The mean nearest-neighbour distances of 7 crystals that contain tungsten were computed at the PET-OMat-S level with UPET. The table below collects the results. Mean atomic masses were taken from the formulas and did not come from the calculations.

| crystal | mean nearest-neighbour distance (Å) | mean atomic mass (u) |
|---|---|---|
| TiWO5 (Amm2) | 1.91 | 44.5 |
| WS3 (P6/mmm) | 2.35 | 70.0 |
| Ta2CrWN4 (Pmm2) | 2.16 | 81.7 |
| TaWMo (P3m1) | 2.77 | 153.6 |
| Ni2CuW (Heusler) | 2.52 | 91.2 |
| AlWMo2 (P2/m) | 2.68 | 100.7 |
| TaW3 (Fm-3m) | 2.78 | 183.1 |

Of all entries, the mean nearest-neighbour distance of TaW3 was largest (2.78 Å), and that of TiWO5 was smallest (1.91 Å). As a tendency, the mean nearest-neighbour distance was larger for crystals with a higher mean atomic mass. Ta2CrWN4 was an exception when compared with WS3. Its mean atomic mass was higher, 81.7 u against 70.0 u, and yet its mean nearest-neighbour distance was smaller, 2.16 Å against 2.35 Å.